## Effective electron mass and minimum direct gap across a set of crystals of two elements

Below, 13 crystals of two elements are compared by their effective electron mass and minimum direct gap, each calculated with PBEsol+D3(BJ) as implemented in GPAW. We used crystal structures relaxed earlier with r2SCAN+D3(BJ).

```
crystal,structure,electron mass (mₑ),minimum direct gap (eV)
InSe,P-6m2,0.07,0.30
GaSe,P6_3mc,0.11,0.87
SnSe2,CdI2 type,0.30,1.03
GaSe,C2/m,0.27,1.43
SiSe2,Ibam,0.68,1.88
AsI3,R-3,0.68,2.15
PbI2,P6_3mc,0.32,2.17
CdI2,P6_3mc,0.45,2.29
TeBr4,I4_1/amd,1.21,2.32
CdCl2,R-3m,0.71,3.58
SiBr4,P2_1/c,1.39,4.21
HBr,Cmc2_1,0.36,4.71
HCl,Cmc2_1,0.43,5.84
```

The minimum direct gap and the effective electron mass tend to rise together, with a larger minimum direct gap generally accompanied by a larger effective electron mass. HCl does not fit this tendency: its minimum direct gap is larger than that of TeBr4 (5.84 eV against 2.32 eV), yet its effective electron mass is smaller (0.43 mₑ against 1.21 mₑ). We see a further exception when comparing HBr with SiSe2. The minimum direct gap is larger for HBr than for SiSe2 (4.71 eV and 1.88 eV), whereas the effective electron mass of HBr, 0.36 mₑ, is smaller than the 0.68 mₑ of SiSe2. A close match in minimum direct gap does not guarantee a similar effective electron mass. For CdI2 and TeBr4, the minimum direct gap is 2.29 eV and 2.32 eV, while the effective electron mass is 0.45 mₑ and 1.21 mₑ.